### Maximum zone-centre phonon frequency without LO shift, mean nearest-neighbour distance, minimum optical phonon frequency and density of crystals of space group R3m

For 11 crystals of space group R3m we calculated the maximum zone-centre phonon frequency without LO shift, mean nearest-neighbour distance, minimum optical phonon frequency and density with PET-OMAD-S in UPET, and the results are gathered in the table below.

```
crystal,"max. phonon at Γ, no LO shift (cm⁻¹)",mean nearest-neighbour distance (Å),min. optical phonon at Γ (cm⁻¹),density (g/cm³)
ZnSnN2,626,2.04,88.77,6.5
YScN2,588,2.13,118.09,4.2
Sc3AlInN5,675,2.20,98.52,5.3
Y2ScGaN4,624,2.29,78.81,5.9
Ga5SbAsP3,359,2.39,39.14,4.8
ScGaAsP,336,2.43,44.85,3.8
Si3Ge5Sn2,377,2.44,32.95,4.7
Ge11Sn3,271,2.50,26.57,5.4
Al2BiAs,338,2.54,49.88,5.2
Zn3Pt3Sn2,218,2.59,16.76,11.3
Cd6Hg2Se5S3,234,2.76,-79.52,7.6
```

Looking at the minimum optical phonon frequency, the values span from -79.52 cm⁻¹ for Cd6Hg2Se5S3 to 118.09 cm⁻¹ for YScN2. Crystals with a larger mean nearest-neighbour distance mostly have a lower minimum optical phonon frequency, although the trend is not strict. One exception to this is Al2BiAs, which has a larger mean nearest-neighbour distance than Ga5SbAsP3 (2.54 Å against 2.39 Å), yet its minimum optical phonon frequency of 49.88 cm⁻¹ is higher than the 39.14 cm⁻¹ of Ga5SbAsP3. If we separate out the 4 crystals that contain nitrogen, their mean minimum optical phonon frequency is 96.05 cm⁻¹, against 18.66 cm⁻¹ for the remainder of the table. Any row of the table that contains a negative frequency marks an imaginary mode, and a structure with such a mode is not stable in the arrangement shown.